This table gives the band gap and effective hole mass for 10 crystals that contain gallium. The values come from calculations with LDA, done in VASP 6.6.1. These calculations start from structures relaxed with r2SCAN+D3(BJ). The mean atomic mass in the table was not calculated. It is taken from the formula.

```
crystal	band gap (eV)	hole mass (mₑ)	mean atomic mass (u)
GaIn2Se3 (P1)	0.34	0.121	89
Ga4TeSe3 (Cm)	0.53	0.194	80
GaSe (P6_3mc)	0.73	0.207	74
Ga8Te3Se3S2 (Pm)	0.52	0.251	78
Al5Ga3Te3Se3S2 (Pm)	0.88	0.297	64
Al4Ga2In2Te3Se5 (Pm)	0.72	0.311	78
Al5Ga2InTe3Se5 (Pm)	0.80	0.320	73
Al6Ga2Te3Se5 (Pm)	0.83	0.347	67
Al2GaB3N6 (P-6m2)	0.85	0.540	20
AlGa2BN4 (Pmm2)	2.23	1.453	29
```

The table shows an inverse link. A higher mean atomic mass mostly comes with a smaller effective hole mass. The tendency fails for Al5Ga2InTe3Se5 and Al5Ga3Te3Se3S2. Of the two, Al5Ga2InTe3Se5 has the higher mean atomic mass, with 73 u against 64 u. But the effective hole mass of Al5Ga2InTe3Se5 is larger: 0.320 mₑ against 0.297 mₑ.